## Calculated minimum direct gaps of crystals of space group Cc

For 13 crystals of space group Cc, the table gives the minimum direct gaps, as calculated with HSE06@PBE in GPAW 26.7.0. Structural relaxation was done separately, with PBE. The mean atomic mass follows directly from the formula and was not calculated.

\begin{tabular}{lrr}
\hline
crystal & minimum direct gap (eV) & mean atomic mass (u) \\
\hline
GeO2 & 5.196 & 34.88 \\
SnO2 & 3.756 & 50.24 \\
Al2GaP3 & 2.693 & 36.10 \\
Cs3La3Si2I4 & 1.100 & 114.94 \\
GeSe4C & 2.004 & 66.75 \\
Li2GeS3 & 3.425 & 30.45 \\
Cs3La3Si2Cl4 & 1.325 & 84.45 \\
SrAgAsS3 & 3.105 & 61.10 \\
SiO2 & 7.362 & 20.03 \\
Au2PbS3 & 0.864 & 116.22 \\
Hg4GeS6 & 1.108 & 97.03 \\
LiPSe2 & 1.504 & 48.96 \\
InHgAsS3 & 1.555 & 81.09 \\
\hline
\end{tabular}

In most cases, the crystal with the higher mean atomic mass has the smaller minimum direct gap. SnO2 and Al2GaP3 go against this. SnO2 has the higher mean atomic mass (50.24 u against 36.10 u), yet its minimum direct gap is larger: 3.756 eV against 2.693 eV.